## Formation energy, Fermi velocity and density of crystals that contain tungsten

The formation energy, Fermi velocity and density given here for 8 crystals that contain tungsten were obtained by calculation, with PBE as the method and GPAW 26.7.0 as the code. The mean atomic mass listed here is derived from the formula, not computed by the workflow.

| crystal | formation energy (eV/atom) | mean atomic mass (u) | mean Fermi velocity (×10⁵ m/s) | density (g/cm³) |
|---|---|---|---|---|
| AlNiRuW (F-43m) | 0.0411 | 92.6 | 2.88 | 11.273 |
| AgW (Pmma) | 0.6693 | 145.9 | 4.26 | 14.586 |
| TiWN2 (P4/mmm) | -0.7594 | 64.9 | 6.20 | 10.879 |
| TiTaW (P3m1) | 0.3082 | 137.6 | 2.92 | 13.017 |
| TaWGe (P3m1) | 0.2915 | 145.8 | 4.50 | 13.792 |
| CoNiW2 (P4/mmm) | 0.2339 | 121.3 | 2.79 | 14.955 |
| PtWGe (I4mm) | 0.2789 | 150.5 | 4.13 | 15.542 |
| AlOs2W (Heusler) | -0.1186 | 147.8 | 3.29 | 16.808 |

Looking at the Fermi velocity column, TiWN2 stands at the top with 6.20 ×10⁵ m/s, whereas CoNiW2, at 2.79 ×10⁵ m/s, has the lowest Fermi velocity of the table. No clear connection between the density and the Fermi velocity can be seen in these results.